### Formation energy and mean nearest-neighbour distance of crystals that contain bromine

The table below lists the formation energy and mean nearest-neighbour distance of 13 crystals that contain bromine, as calculated with PET-OMAD-S+D3(BJ) in UPET 0.3.1.

| crystal | structure | formation energy (eV/atom) | mean nearest-neighbour distance (Å) |
|---|---|---|---|
| K4I2BrCl | P2_1/m | -1.891 | 3.20 |
| K4I2BrCl | Cm | -1.891 | 3.19 |
| Cs2Pb2Br3Cl3 | Fmmm | -1.544 | 3.05 |
| Rb2GeSnBr6 | P4/mmm | -1.345 | 2.94 |
| Na3BrCl2 | P-3m1 | -1.894 | 2.79 |
| LiBr | rock salt | -1.797 | 2.65 |
| Ca2BrCl3 | P-6m2 | -2.281 | 2.64 |
| Mg4AsBr5 | P-62m | -1.313 | 2.59 |
| Mg4AsBr4Cl | P-6 | -1.355 | 2.56 |
| Zn2BrCl3 | P-6m2 | -0.915 | 2.36 |
| Zn2PBr | R3m | -0.363 | 2.33 |
| Cu4Br3Cl | P-43m | -0.324 | 2.31 |
| Cu4BrCl3 | P-43m | -0.359 | 2.28 |

The largest mean nearest-neighbour distance in this set belongs to K4I2BrCl (P2_1/m) (3.20 Å), and the smallest mean nearest-neighbour distance belongs to Cu4BrCl3 (2.28 Å). The two properties tend to move in opposite directions: where the mean nearest-neighbour distance is larger, the formation energy is usually lower. One exception is Cs2Pb2Br3Cl3 compared with Ca2BrCl3. Although the mean nearest-neighbour distance of Cs2Pb2Br3Cl3 is larger, at 3.05 Å against 2.64 Å, its formation energy of -1.544 eV/atom is higher than the -2.281 eV/atom of Ca2BrCl3. The tendency is broken by Rb2GeSnBr6 and LiBr as well, since Rb2GeSnBr6 has the larger mean nearest-neighbour distance (2.94 Å against 2.65 Å) while its formation energy, -1.345 eV/atom, is higher than the -1.797 eV/atom of LiBr.